# Electron affinity, ionisation energy and minimum direct gap in a set of films with (100) faces that contain oxygen

This table collects calculated electron affinity, ionisation energy and minimum direct gap for 8 films with (100) faces that contain oxygen, obtained with PBE in CP2K. Before these calculations, the structures were relaxed with a different method, LDA.

| crystal | crystal structure | film | electron affinity (eV) | ionisation energy (eV) | minimum direct gap (eV) |
|---|---|---|---|---|---|
| HfTiO4(100) | I-4m2 | 3.9 Å | 3.4 | 7.2 | 4.12 |
| HfO2(100) | P4_2/nmc | 14.1 Å | 1.9 | 5.8 | 4.00 |
| ZrHfO4(100) | Pmmn | 3.5 Å | 2.5 | 6.1 | 3.74 |
| LaLuO3(100) | Pnma | 11.8 Å | 2.0 | 5.2 | 3.15 |
| SrTiO3(100) | I4/mcm | 10.9 Å | 3.8 | 6.4 | 2.60 |
| Li3AlGa2O6(100) | C2/m | 12.9 Å | 3.0 | 5.2 | 2.23 |
| ZrTi3O8(100) | Cmmm | 9.7 Å | 5.6 | 7.2 | 1.60 |
| Zr2TeSO2(100) | P2_1 | 11.6 Å | 4.2 | 5.2 | 1.28 |

The largest electron affinity belongs to ZrTi3O8(100), at 5.6 eV, while HfO2(100) has the smallest, at 1.9 eV. As a tendency, the electron affinity decreases as the minimum direct gap increases, so crystals with a larger minimum direct gap mostly show a smaller electron affinity. Compared with LaLuO3(100), HfTiO4(100) has a larger minimum direct gap (4.12 eV against 3.15 eV) but a larger electron affinity (3.4 eV against 2.0 eV), which runs against the trend. On average, the electron affinity is 4.3 eV for the 3 crystals that contain titanium and 2.7 eV for the rest.